# Density of states near the Fermi level and maximum atomic spin moment for point defects in crystals that contain nickel

The values in the table are not measured but calculated: density of states near the Fermi level and maximum atomic spin moment for 6 point defects in crystals that contain nickel, obtained with PBE in SIESTA 5.4.2. The atomic positions and cell shapes come from an earlier relaxation with LDA.

| crystal | crystal structure | defect | DOS within 0.4 eV of the Fermi level (states/eV per atom) | max. spin moment of an atom (μB) |
|---|---|---|---|---|
| NiPd | R-3m | 6.25% Al | 1.326 | 0.8 |
| Co3Ni3Pt2 | P-4m2 | 8.33% Cu, +0.8% biaxial strain in the (001) plane | 1.151 | 1.8 |
| MnNiP | P-62m | Sb-doped, cell of 27 atoms | 0.658 | 2.4 |
| FeCoNi | Imm2 | B interstitial, cell of 28 atoms | 1.048 | 2.5 |
| Li2FeNiO4 | I-4m2 | Fe-on-Li antisite (site 1 of 2), cell of 32 atoms | 0.604 | 2.7 |
| NiCu9Pt2 | P4/mmm | 11.1% Mn | 0.398 | 3.6 |

- If we order the crystals by maximum atomic spin moment, the density of states near the Fermi level mostly falls along the list.
- A case that runs against it is the B interstitial in FeCoNi, whose maximum atomic spin moment of 2.5 μB exceeds the 2.4 μB of Sb-doped MnNiP, while its density of states near the Fermi level of 1.048 states/eV per atom is higher than the value for Sb-doped MnNiP, 0.658 states/eV per atom.
- Of the crystals in the table, NiCu9Pt2 with 11.1% Mn has the largest maximum atomic spin moment, 3.6 μB, and NiPd with 6.25% Al the smallest, 0.8 μB.